### Calculated formation energy, volume per atom and density of crystals of space group P-6m2

We report calculated formation energy, volume per atom and density for 11 crystals of space group P-6m2. Calculations used PBEsol in Quantum ESPRESSO 7.5. The mean atomic masses listed are formula-based values, not calculation results.

| crystal | formation energy (eV/atom) | volume per atom (Å³) | mean atomic mass (u) | density (g/cm³) |
|---|---|---|---|---|
| ZnIn2SnO6 | -1.4775 | 12.65 | 51.0 | 6.69 |
| Na2LiSbO4 | -1.3204 | 13.05 | 29.8 | 3.80 |
| ScGaN2 | -1.0996 | 12.09 | 35.7 | 4.90 |
| NaLiS2 | -0.8738 | 19.01 | 23.5 | 2.05 |
| RbLi2CuS2 | -0.3387 | 19.35 | 37.8 | 3.25 |
| CoPd2RuGe2 | -0.2042 | 13.54 | 86.4 | 10.59 |
| InAg2Au | 0.0073 | 18.11 | 131.9 | 12.10 |
| InFe2Sb | 0.0454 | 17.37 | 87.1 | 8.33 |
| Re6WMo | 0.1329 | 14.84 | 174.6 | 19.54 |
| NiMo5 | 0.3437 | 14.72 | 89.7 | 10.12 |
| Ni2BrN | 0.4161 | 12.11 | 52.8 | 7.25 |

A higher mean atomic mass is mostly accompanied by a higher formation energy. For InAg2Au and Ni2BrN the trend does not hold: InAg2Au has the higher mean atomic mass (131.9 u, 52.8 u for Ni2BrN), and its formation energy of 0.0073 eV/atom is lower than the 0.4161 eV/atom of Ni2BrN. Among the listed crystals, formation energy is highest for Ni2BrN (0.4161 eV/atom) and lowest for ZnIn2SnO6 (-1.4775 eV/atom).